## Crystals of three elements, band gaps

The following 15 crystals of three elements are listed with their band gaps, as calculated in VASP 6.6.1 with HSE03. The crystal structures were relaxed beforehand with PBEsol. The mean atomic mass is not a calculated result. It follows from the formula.

| crystal | mean atomic mass (u) | band gap (eV) |
|---|---|---|
| InAlSb2 (P-4m2) | 96 | 1.127 |
| MgHgSe2 (P-6m2) | 96 | 0.000 |
| AlInP2 (R3m) | 51 | 1.876 |
| Si3C3N8 (P-6) | 17 | 3.603 |
| TaNbP2 (Pc) | 84 | 0.000 |
| Cs2ReCl6 (Fm-3m) | 74 | 2.591 |
| Mg3CdO4 (P-43m) | 31 | 3.366 |
| Rb2SnCl6 (Fm-3m) | 56 | 3.556 |
| CaMg2Sb2 (P-3m1) | 66 | 1.147 |
| ZnCdP4 (F222) | 50 | 1.520 |
| InBSb2 (P3m1) | 92 | 0.000 |
| Al2AsP (R3m) | 40 | 1.880 |
| VPO5 (P4/n) | 23 | 3.304 |
| Ca3TlN (Pm-3m) | 68 | 0.000 |
| AlGa3Sb4 (Cm) | 90 | 0.858 |

Although Si3C3N8 and Rb2SnCl6 are nearly equal in band gap, at 3.603 eV and 3.556 eV, their mean atomic mass differs clearly, at 17 u and 56 u. Band gap and mean atomic mass tend to move in opposite directions: where band gap is larger, mean atomic mass is mostly lower. One exception: InAlSb2, with band gap 1.127 eV, has a mean atomic mass of 96 u, while TaNbP2, with band gap 0.000 eV, has 84 u. So InAlSb2 has the larger band gap but its mean atomic mass is higher. Compared with ZnCdP4, Cs2ReCl6 too has the larger band gap (2.591 eV against 1.520 eV) but a mean atomic mass that is higher (74 u against 50 u). Mean band gap: 0.783 eV for the 4 crystals that contain antimony, 1.972 eV for the rest.